For 8 crystals of space group P3m1 that contain bromine, we calculated the volume per atom and Fermi velocity with PBE+D3(BJ) in GPAW, and the results are collected below.

| crystal | volume per atom (Å³) | mean Fermi velocity (×10⁵ m/s) |
|---|---|---|
| TaSbBr | 22.9 | 5.03 |
| SnSbBr | 31.2 | 3.96 |
| NbBiBr | 24.2 | 3.85 |
| SnBiBr | 33.3 | 3.75 |
| NbAsBr | 21.1 | 3.63 |
| Be2BiBr | 22.8 | 3.04 |
| NbPBr | 20.0 | 2.93 |
| VPBr | 18.8 | 1.59 |

In this set, VPBr has the smallest volume per atom, at 18.8 Å³, and SnBiBr the largest volume per atom, at 33.3 Å³. There is a general tendency here: where the Fermi velocity is higher, the volume per atom is usually larger as well. Comparing TaSbBr and SnBiBr shows an exception. The Fermi velocity is higher for TaSbBr (5.03 ×10⁵ m/s) than for SnBiBr (3.75 ×10⁵ m/s). The volume per atom, however, is smaller for TaSbBr (22.9 Å³) than for SnBiBr (33.3 Å³).